For this exercise we calculated the minimum direct gap and electron affinity of 10 single layers with LDA, using CP2K, and collected the results in the table. Before the calculations, all structures were relaxed with a different method, r2SCAN+D3(BJ).

| crystal | minimum direct gap (eV) | electron affinity (eV) |
|---|---|---|
| MnS2 | 0.748 | 5.18 |
| Bi2Sb2Te5Se | 1.005 | 4.73 |
| InSe | 1.514 | 4.63 |
| Bi3SbTe6 | 1.074 | 4.64 |
| GeP | 1.848 | 4.25 |
| AlIn3Se4 | 1.909 | 3.93 |
| Bi2Te3 | 1.224 | 4.65 |
| GaSe | 2.003 | 3.96 |
| SbBr3 | 3.069 | 4.23 |
| In2Bi2Sb2Te9 | 0.685 | 4.96 |

The electron affinity is largest for MnS2, at 5.18 eV, and smallest for AlIn3Se4, at 3.93 eV. Crystals with a larger electron affinity mostly have a smaller minimum direct gap, although this is a tendency rather than a strict rule. A counterexample is found in SbBr3 and AlIn3Se4: 4.23 eV against 3.93 eV in electron affinity, so SbBr3 has the larger electron affinity, but 3.069 eV against 1.909 eV in minimum direct gap, so its minimum direct gap is larger. Among the crystals that contain tellurium, 4 in number, the electron affinity averages 4.75 eV. The other crystals average 4.36 eV. Compare GeP and SbBr3. The electron affinity hardly differs (4.25 eV against 4.23 eV), while the minimum direct gap differs clearly (1.848 eV against 3.069 eV).